Worked example: net spin moment per atom and density of states near the Fermi level of crystals that contain gold

This exercise uses 6 crystals that contain gold. Their net spin moment per atom and density of states near the Fermi level come from calculations with PW91 in SIESTA 5.4.2. The crystal structures were relaxed beforehand with PBE.

| crystal | structure | net moment per atom (μB) | DOS within 0.2 eV of the Fermi level (states/eV per atom) |
|---|---|---|---|
| MnAlAu2 | Heusler | 0.99 | 0.40 |
| ZrMnInAu | P4mm | 0.74 | 0.73 |
| Fe2Co3Au3 | Pmmm | 1.40 | 0.82 |
| ZnFeNiAu | Pmm2 | 0.83 | 0.87 |
| Ni3Au | Fm-3m | 0.39 | 1.42 |
| V6AuSi | Pm-3 | 0.00 | 1.82 |

Of all the crystals, Fe2Co3Au3 has the largest net spin moment per atom. It is 1.40 μB. At the other end stands V6AuSi, with 0.00 μB. The density of states near the Fermi level and the net spin moment per atom mostly move in opposite ways. A crystal with a higher density of states near the Fermi level usually has a smaller net spin moment per atom. The trend has exceptions. One is Fe2Co3Au3. Its density of states near the Fermi level is 0.82 states/eV per atom, above the 0.40 states/eV per atom of MnAlAu2. But its net spin moment per atom, 1.40 μB, is larger than the 0.99 μB of MnAlAu2.